Table of volume per atom and band gap for crystals of space group Cm

Here are 17 crystals of space group Cm with their volume per atom and band gap. The values were calculated with LDA, using CP2K.

```
crystal,volume per atom (Å³),band gap (eV)
Cd4Te3Se,32.006,0.369
Ga3InSb3As,27.712,0.000
Mg4TeSe3,27.588,1.779
Ge4SnTe5,26.968,0.348
TiMoSnTe6,26.428,0.000
Zn4Te3S,25.047,0.600
MgZnHg6Se2S6,24.455,0.000
Ga4Se3S,22.917,0.904
Ga4As3P,21.544,0.680
SiGe7,21.489,0.389
Si7Ge,19.797,0.314
P4SeS5,18.270,0.000
Si10GeC,17.821,0.251
CoMoSe2S2,17.224,0.000
AlGaBP3,16.249,0.000
ScAlIn2N4,13.559,1.305
Mg2Zn3O5,11.610,1.462
```

Of the crystals in the table, Cd4Te3Se has the largest volume per atom (32.006 Å³) and Mg2Zn3O5 the smallest volume per atom (11.610 Å³). There is no clear pattern linking the volume per atom to the band gap in these data. Averaged over the 5 crystals that contain tellurium, the volume per atom is 27.607 Å³. For the remaining crystals the mean is 19.387 Å³. The volume per atom is almost identical for Ga3InSb3As and Mg4TeSe3, at 27.712 Å³ and 27.588 Å³. Their band gap is not: 0.000 eV for Ga3InSb3As and 1.779 eV for Mg4TeSe3.